Calculated minimum direct gaps, crystals that contain lithium

The following table holds minimum direct gaps of 10 crystals that contain lithium, as computed with HSE06 in the unnamed plane-wave code. The structures come from an earlier relaxation with PBEsol, a different method from the one used here. Mean atomic mass needs no calculation. The formula fixes it.

| crystal | structure | minimum direct gap (eV) | mean atomic mass (u) |
|---|---|---|---|
| Cs2LiSbI6 | Fm-3m | 2.7 | 115.6 |
| Li3Ag5O4 | C2/m | 1.9 | 52.0 |
| Li2WPbO6 | P4/m | 1.5 | 50.1 |
| Li2PtO2 | Immm | 3.7 | 48.2 |
| LiTaO3 | R-3c | 4.9 | 47.2 |
| Na3LiAgBr2Cl3 | Imm2 | 4.6 | 45.0 |
| Li2TiWO6 | P4/m | 3.3 | 34.2 |
| LiScS2 | R-3m | 3.6 | 29.0 |
| NaLi2Sc3N3Cl3 | Cm | 4.9 | 26.7 |
| LiAlO2 | P4_12_12 | 6.5 | 16.5 |

The table shows the mean atomic mass mostly running against the minimum direct gap: larger minimum direct gap, lower mean atomic mass. Not every pair follows the pattern. For LiTaO3 and LiScS2, the minimum direct gaps are 4.9 eV and 3.6 eV, so LiTaO3 has the larger minimum direct gap, yet the mean atomic masses are 47.2 u and 29.0 u, and the mean atomic mass of LiTaO3 is the higher one. For the minimum direct gap, LiAlO2 leads the table with 6.5 eV, and Li2WPbO6 comes last with 1.5 eV.